Calculated elastic constant C11 and minimum optical phonon frequency of crystals of the Cu3Au type

For 11 crystals of the Cu3Au type, the elastic constant C11 and minimum optical phonon frequency were determined by calculation. The method was PBEsol and the code was the unnamed code.

| crystal | C11 (GPa) | min. optical phonon at Γ (cm⁻¹) |
|---|---|---|
| Th3Na | 63 | 65.12 |
| YSn3 | 80 | 75.07 |
| PdIr3 | 503 | 111.87 |
| MnPt3 | 350 | 125.00 |
| NbIr3 | 567 | 139.61 |
| PdRu3 | 491 | 139.69 |
| Co3Rh | 310 | 143.24 |
| Fe3Ag | 214 | 148.03 |
| NiPd3 | 262 | 153.54 |
| NbRh3 | 445 | 154.97 |
| NbCo3 | 402 | 191.88 |

The elastic constant C11 is highest for NbIr3, at 567 GPa, and lowest for Th3Na, at 63 GPa. Comparison of the elastic constant C11 with the minimum optical phonon frequency reveals no consistent trend across these crystals.